Using the unnamed code with PBEsol, we calculated the distance to the site's neighbours, substitution energy and maximum atomic spin moment of 14 zinc-doped crystals. Here are the numbers.

```
crystal    crystal structure                      defect  mean distance to neighbours (Å)  substitution energy (eV)  max. spin moment of an atom (μB)
BaInBO3F2              P-62c  Zn-doped, cell of 48 atoms                            1.815                       6.4                             0.174
SiO2                P4_12_12  Zn-doped, cell of 24 atoms                            1.861                       9.3                             0.293
AlAgO2                Pna2_1  Zn-doped, cell of 32 atoms                            1.942                       5.5                             0.106
TiAl2O5                 Cmcm  Zn-doped, cell of 48 atoms                            2.034                       6.1                             0.208
MgAl2O4               spinel  Zn-doped, cell of 56 atoms                            2.040                       6.1                             0.151
Li2FeCoO4               R-3m  Zn-doped, cell of 32 atoms                            2.065                       2.7                             3.491
Al3GaO6                   Cm  Zn-doped, cell of 30 atoms                            2.076                       6.1                             0.121
Sc2GaInO6                 R3  Zn-doped, cell of 40 atoms                            2.089                       3.1                             0.109
TaCo4Ir                F-43m  Zn-doped, cell of 24 atoms                            2.360                       0.0                             1.299
Fe                       bcc  Zn-doped, cell of 32 atoms                            2.458                       0.3                             2.176
Ni                       fcc  Zn-doped, cell of 27 atoms                            2.467                      -0.4                             0.689
FeNi3             Cu3Au type  Zn-doped, cell of 32 atoms                            2.494                      -0.4                             2.855
Fe2Ni                   Immm  Zn-doped, cell of 27 atoms                            2.525                       0.1                             2.570
MnCrAs                P4/nmm  Zn-doped, cell of 24 atoms                            2.617                       0.6                             2.801
```

The distance to the site's neighbours and the substitution energy mostly move in opposite directions here. A crystal with a larger distance to the site's neighbours usually has a lower substitution energy. For Zn-doped MnCrAs against Zn-doped TaCo4Ir it works the other way: the larger distance to the site's neighbours belongs to Zn-doped MnCrAs (2.617 Å against 2.360 Å), but the substitution energy of Zn-doped MnCrAs is higher (0.6 eV against 0.0 eV). These are neutral defects, and the energies refer to exchange of atoms with the pure elements.